**Band gap and density for a set of crystals of space group P4/mmm that contain oxygen**

The table lists 15 crystals of space group P4/mmm that contain oxygen together with their band gap and density, calculated with AM05 in Quantum ESPRESSO 7.5.

| crystal | band gap (eV) | density (g/cm³) |
|---|---|---|
| La2MgSiO6 | 3.11 | 6.431 |
| LaYAl2O6 | 3.10 | 6.037 |
| La2MgGeO6 | 2.94 | 6.754 |
| HfSnPb2O6 | 2.38 | 9.716 |
| Sr2ZrPbO6 | 1.81 | 6.466 |
| CaZrAl2O6 | 1.76 | 4.766 |
| SrZrAl2O6 | 1.73 | 5.428 |
| BaZrAl2O6 | 1.71 | 5.977 |
| MgZnO2 | 1.50 | 5.263 |
| Ba2ZrPbO6 | 1.42 | 7.298 |
| Cs2TaNbO6 | 1.33 | 7.666 |
| InHgO | 0.00 | 9.683 |
| Ca6SiSnO2 | 0.00 | 3.289 |
| Ca6SiGeO2 | 0.00 | 3.027 |
| NbSnPb2O6 | 0.00 | 8.780 |

With respect to the density, the extremes are HfSnPb2O6 at 9.716 g/cm³ and Ca6SiGeO2 at 3.027 g/cm³. Within this table, the band gap and the density show no clear relation.

Of the crystals listed, 3 contain calcium. Their mean density is 3.694 g/cm³, while that of the others is 7.125 g/cm³. In the series CaZrAl2O6 4.766 g/cm³, SrZrAl2O6 5.428 g/cm³, BaZrAl2O6 5.977 g/cm³, a single element is replaced by the next one down its group, and the density rises at each step.